Calculated values of electron affinity, minimum direct gap and ionisation energy are tabulated for 13 single layers. The method is r2SCAN and the unnamed program.

```
crystal     electron affinity (eV)  minimum direct gap (eV)  ionisation energy (eV)
BN                           0.808                      5.4                   6.039
GaN                          2.775                      2.9                   5.525
MgAl2H8                      2.798                      5.5                   8.177
MgZnBr4                      3.405                      4.3                   7.542
MgCdBr4                      3.461                      4.2                   7.563
MgSnP2S6                     3.759                      2.6                   5.895
GaInTe2                      3.834                      1.8                   5.564
PtSe2                        4.367                      1.8                   5.962
Ga2Sb4Te9                    4.491                      0.6                   4.955
MgHgBr4                      4.791                      2.6                   7.288
Zr2PtSe3S3                   4.912                      1.1                   5.988
SnTeSe                       5.238                      0.6                   5.618
LiNbCl6                      5.327                      2.5                   7.860
```

Where the electron affinity is larger, the minimum direct gap is mostly smaller. Compare LiNbCl6 with Ga2Sb4Te9: the electron affinity is 5.327 eV and 4.491 eV respectively, so LiNbCl6 has the larger electron affinity, yet its minimum direct gap is larger (2.5 eV against 0.6 eV).